**Maximum gap near the Fermi level and maximum atomic spin moment of point defects in crystals that contain tellurium**

Here are the calculated maximum gap near the Fermi level and maximum atomic spin moment of 8 point defects in crystals that contain tellurium. Method: r2SCAN, run in VASP. Geometries were taken from an earlier relaxation with PBE.

| crystal | crystal structure | defect | max. gap near the Fermi level (eV) | max. spin moment of an atom (μB) |
|---|---|---|---|---|
| Be4TeO7 | F-43m | Be vacancy, cell of 47 atoms | 1.7 | 0.28 |
| KAlTeSe | Fmmm | Pb-doped, cell of 32 atoms | 1.7 | 0.14 |
| CsRbTeBr6 | F-43m | Te vacancy, cell of 35 atoms | 1.1 | 0.58 |
| BiSbTe2Se | – | Pb-doped, sheet, cell of 20 atoms | 0.8 | 0.09 |
| Zn4TeSe3 | P-43m | In-doped, cell of 32 atoms | 1.0 | 0.21 |
| TeO2 | P4_32_12 | P-doped, cell of 24 atoms | 1.0 | 0.34 |
| Na2Te | antifluorite | Na vacancy, cell of 23 atoms | 2.6 | 0.12 |
| MgTe | wurtzite | Mg-on-Te antisite, −0.5% biaxial strain in the (0001) plane, cell of 36 atoms | 1.2 | 0.08 |

The maximum gap near the Fermi level and the maximum atomic spin moment show no clear relation in this table.